For 9 crystals that contain strontium I have put together the density, density of states near the Fermi level and mean nearest-neighbour distance below. None of these numbers are measured. They come from optB88-vdW calculations run in CP2K 2026.2.

| crystal | density (g/cm³) | DOS within 0.2 eV of the Fermi level (states/eV per atom) | mean nearest-neighbour distance (Å) |
|---|---|---|---|
| Rb3Sr (Cu3Au type) | 1.82 | 1.057 | 4.8053 |
| SrCd2Ge2 (I4/mmm) | 6.01 | 0.412 | 2.8821 |
| SrSi (Cmcm) | 3.51 | 0.347 | 2.8751 |
| SrCu2Sb2 (P-3m1) | 5.92 | 0.478 | 2.7855 |
| SrAg2Ge2 (I4/mmm) | 6.60 | 0.321 | 2.7733 |
| SrPd2As2 (I4/mmm) | 7.19 | 0.416 | 2.7531 |
| SrAg2Si2 (I4/mmm) | 5.75 | 0.296 | 2.6620 |
| SrSi2 (I4_1/amd) | 3.47 | 0.298 | 2.6153 |
| Sr2TiNbO6 (P4/mmm) | 5.32 | 0.208 | 2.1476 |

On the whole, the density of states near the Fermi level goes up with the mean nearest-neighbour distance: where the mean nearest-neighbour distance is larger, the density of states near the Fermi level is mostly higher too. An example that does not fit is SrCd2Ge2, whose mean nearest-neighbour distance of 2.8821 Å is larger than the 2.7855 Å of SrCu2Sb2, while its density of states near the Fermi level, at 0.412 states/eV per atom, is lower than the 0.478 states/eV per atom of SrCu2Sb2. The density of states near the Fermi level ranges from 0.208 states/eV per atom for Sr2TiNbO6 up to 1.057 states/eV per atom for Rb3Sr.